# Calculated elastic constant C44 and elastic constant C13 of crystals that contain silicon

Here you find 11 crystals that contain silicon with their elastic constant C44 and elastic constant C13, all calculated with PET-OMAD-S using UPET.

| crystal | C44 (GPa) | C13 (GPa) |
|---|---|---|
| SiC3 (P-4m2) | 283 | 132.39 |
| Mg2SiSnN4 (I-4) | 113 | 126.97 |
| WMoSi4 (P4/mmm) | 164 | 96.95 |
| Ta2SiC (P4/mmm) | 46 | 96.23 |
| LaIrSi3 (I4mm) | 63 | 89.33 |
| TaSiBi (P4/nmm) | 97 | 89.16 |
| Si4GeC (P3m1) | 52 | 60.94 |
| BaZn2Si2 (I4/mmm) | 59 | 46.82 |
| YSi2 (P6/mmm) | 47 | 44.59 |
| SiGe4Sn (P3m1) | 28 | 34.76 |
| SiSnS4 (I-4) | 20 | 19.16 |

On the whole, elastic constant C44 rises with elastic constant C13 in this table, though not in every case. Compare Ta2SiC with BaZn2Si2: with elastic constant C13 values of 96.23 GPa and 46.82 GPa, the elastic constant C13 of Ta2SiC is higher. Its elastic constant C44, however, is lower, at 46 GPa against 59 GPa.